The table below lists the minimum direct gap and surface energy of 6 films that contain phosphorus, all of which were calculated with PBEsol in Quantum ESPRESSO 7.5.

| crystal | crystal structure | film | minimum direct gap (eV) | surface energy (J/m²) |
|---|---|---|---|---|
| Ga2AsP(010) | Cm | 11.7 Å | 1.546 | 0.7 |
| In3Sb2P(11-20) | P3m1 | 4.5 Å | 1.491 | 0.4 |
| AlGaIn2P4(010) | Cm | 6.0 Å | 1.075 | 0.7 |
| AlB3PN3(010) | Cm | 7.0 Å | 0.890 | 1.2 |
| Al3In2P5(11-20) | R3m | 6.0 Å | 0.566 | 0.9 |
| AlGa4AsP4(11-20) | R3m | 5.8 Å | 0.448 | 0.9 |

The table suggests that a higher surface energy goes, more often than not, with a smaller minimum direct gap. Against this trend, AlB3PN3(010) combines a higher surface energy than AlGa4AsP4(11-20) (1.2 J/m² versus 0.9 J/m²) with a minimum direct gap that is larger (0.890 eV versus 0.448 eV). Among these crystals, Ga2AsP(010) has the largest minimum direct gap, at 1.546 eV, while AlGa4AsP4(11-20) has the smallest, at 0.448 eV.